The entries in the table are the basal-plane Drude plasma energy, density of states near the Fermi level and product of resistivity and mean free path of 6 crystals that contain aluminium, computed with r2SCAN+rVV10 in the unnamed plane-wave code. The column with the mean atomic mass is taken from the formula of each crystal rather than computed.

| crystal | structure | basal-plane Drude plasma energy (eV) | mean atomic mass (u) | DOS within 0.2 eV of the Fermi level (states/eV per atom) | resistivity × mean free path (×10⁻¹⁶ Ω m²) |
|---|---|---|---|---|---|
| AlCuPt2 | P4/mmm | 3.8 | 120.17 | 0.182 | 20.108 |
| Al3NiIrRu | P4mm | 5.0 | 72.15 | 0.249 | 15.414 |
| Al3NiPtRu | P4mm | 6.1 | 72.63 | 0.275 | 13.107 |
| Al3Cu2Ag | P4/mmm | 7.4 | 52.65 | 0.312 | 9.304 |
| Al3Co2Ag | P4/mmm | 3.9 | 51.11 | 0.470 | 13.490 |
| Al3CoNi2 | P-3m1 | 5.7 | 42.88 | 0.641 | 7.865 |

Of the crystals listed, Al3Cu2Ag has the highest basal-plane Drude plasma energy, 7.4 eV, and AlCuPt2 the lowest, 3.8 eV. On the whole, the product of resistivity and mean free path is smaller where the basal-plane Drude plasma energy is higher. The trend does not hold for Al3NiIrRu and Al3Co2Ag. With 5.0 eV, Al3NiIrRu has the higher basal-plane Drude plasma energy (against 3.9 eV for Al3Co2Ag), but its product of resistivity and mean free path is larger: 15.414 ×10⁻¹⁶ Ω m² against 13.490 ×10⁻¹⁶ Ω m².